Calculated minimum optical phonon frequency and lattice parameter a of crystals of space group Pm-3n

Calculations with PBEsol in VASP 6.6.1 gave the minimum optical phonon frequency and lattice parameter a of 15 crystals of space group Pm-3n, which are collected in the table below.

| crystal | min. optical phonon at Γ (cm⁻¹) | a (Å) |
|---|---|---|
| Mo3Si | 146.17 | 4.863 |
| Cr3Ga | 146.16 | 4.534 |
| Ti3Pt | 117.91 | 4.977 |
| TaW3 | 94.75 | 5.088 |
| Ti3Hg | 93.48 | 5.121 |
| V3Si | 91.95 | 4.652 |
| OsMo3 | 91.77 | 4.944 |
| Zr3Sn | 90.80 | 5.570 |
| Zr3Au | 88.86 | 5.450 |
| MgZr3 | 82.10 | 5.597 |
| Zr3Tl | 76.72 | 5.585 |
| Hf3Pt | 75.88 | 5.328 |
| TaNb3 | 69.61 | 5.238 |
| Nb3Pt | 68.67 | 5.128 |
| Al3Sn | −39.78 | 5.389 |

Of the crystals in the table, Mo3Si had the highest minimum optical phonon frequency, at 146.17 cm⁻¹, and Al3Sn the lowest, at −39.78 cm⁻¹. The table showed a tendency for the minimum optical phonon frequency to be lower in crystals where the lattice parameter a was larger. Compared with Nb3Pt, Zr3Sn had a larger lattice parameter a, 5.570 Å against 5.128 Å, and yet a higher minimum optical phonon frequency, 90.80 cm⁻¹ against 68.67 cm⁻¹, contrary to the tendency.

The phonon frequencies were listed in the table with imaginary modes given as negative numbers. Any such mode showed that the structure was not stable in this form.